Effective electron mass and volume per atom across a set of crystals that contain oxygen

Here we look at 16 crystals that contain oxygen. For each one, the table gives the effective electron mass and volume per atom, calculated with r2SCAN using VASP.

```
crystal         structure  electron mass (mₑ)  volume per atom (Å³)
ZnPtO3               Cmcm                 0.9                 10.33
CO2              P4_12_12                 0.9                  7.54
WSeO6                 R-3                 0.8                 10.84
La2Y2Al2O9           P3m1                 0.7                 13.02
K2CO3                C2/c                 0.6                 15.51
YGaO3                R-3c                 0.5                 11.01
Li6PIO5             F-43m                 0.5                 11.36
SnPbB2O6              R-3                 0.5                 12.14
InCuO2               R-3m                 0.5                 13.76
Ag3SeNO3              R3c                 0.5                 14.92
Sr2MgPb2O7        P-42_1m                 0.4                 17.40
Mg3ZnSi2Ge2O12         P1                 0.4                 10.56
SrCaSn2O6            Imm2                 0.4                 12.97
ZrSn3O8              Immm                 0.3                 12.37
SiGeSn2O8            Cmmm                 0.3                 10.29
GaInO3                R3m                 0.2                 12.18
```

In this table, the volume per atom and the effective electron mass do not seem to be related in any clear way. Looking only at the volume per atom, we could hardly tell WSeO6 (10.84 Å³) from YGaO3 (11.01 Å³). Their effective electron mass, however, is clearly different, with 0.8 mₑ for WSeO6 and 0.5 mₑ for YGaO3. Among these crystals, the volume per atom is largest for Sr2MgPb2O7, where it reaches 17.40 Å³. It is smallest for CO2, at 7.54 Å³.